We have now completed r2SCAN+D3(BJ) calculations in the unnamed code for 7 point defects in crystals that contain hafnium, and the table below gives the resulting defect formation energy, maximum shift of a host atom and density of states near the Fermi level for each of them.

```
crystal     crystal structure                                             defect  defect formation energy (eV)  max. shift of a host atom (Å)  DOS within 0.4 eV of the Fermi level (states/eV per atom)
Hf3CN2                 I4/mmm                  N-on-C antisite, cell of 30 atoms                         −1.38                            0.0                                                       0.23
CaMgHf2P4              P4/mmm                Mg-on-Hf antisite, cell of 64 atoms                          2.38                            0.1                                                       0.25
Hf4TaTe4S6              P-3m1                  Te interstitial, cell of 46 atoms                          2.95                            0.6                                                       0.39
HfPtTe2Se2               P3m1                       Pt vacancy, cell of 23 atoms                          3.49                            0.4                                                       0.43
ZrHfTe2Se2               P3m1                Te-on-Zr antisite, cell of 24 atoms                          4.33                            0.2                                                       0.08
Hf2Pd            antifluorite                       Pd vacancy, cell of 23 atoms                          2.94                            0.1                                                       1.18
HfTaTeSe3                  Pm  Te-on-Se antisite (site 4 of 6), cell of 24 atoms                          0.92                            0.1                                                       0.40
```

As the defect formation energy becomes higher, the maximum shift of a host atom generally becomes larger as well, though a few crystals may depart from this pattern. Against this trend, the Te-on-Zr antisite in ZrHfTe2Se2 combines a higher defect formation energy than the Te interstitial in Hf4TaTe4S6 (4.33 eV versus 2.95 eV) with a maximum shift of a host atom that is smaller (0.2 Å versus 0.6 Å). The defect energies are for neutral defects, taking the pure elements as the reservoir for the atoms that are added or removed.